Calculated band gaps for crystals of space group Imm2 that contain indium

Calculations with LAK in VASP provide the band gaps of 16 crystals of space group Imm2 that contain indium, which are given in the table below. All structures were first relaxed with PBEsol, and the calculations were then performed on them. Unlike the other columns, the mean atomic mass is not calculated but taken from the formula.

```
crystal	mean atomic mass (u)	band gap (eV)
In2Sb2Te4SeS	109.46	0.0
BaAl2In2	84.19	0.0
In5As3P2	86.08	1.0
EuAl2In2	87.11	0.0
ScAlInN3	38.13	2.7
Ga2In3Sb4As	104.59	0.2
Ga2In3As3P2	77.06	1.1
InSb2AsTe4Se2	110.16	0.0
Ga2InSb2P	88.13	0.4
AlIn2Sb3	103.65	1.0
AlIn2As3	80.23	1.3
Ga2InSb2As	95.45	0.3
InSbTe2Se	114.15	0.0
Al3GaInAs5	64.01	1.8
AlGaInSb3	96.13	0.9
Al3GaInSb5	87.43	1.2
```

As the mean atomic mass increases, the band gap mostly decreases. Compare AlIn2Sb3 with BaAl2In2. The mean atomic mass is higher for AlIn2Sb3 (103.65 u, against 84.19 u), while the band gap of AlIn2Sb3 is larger (1.0 eV, against 0.0 eV).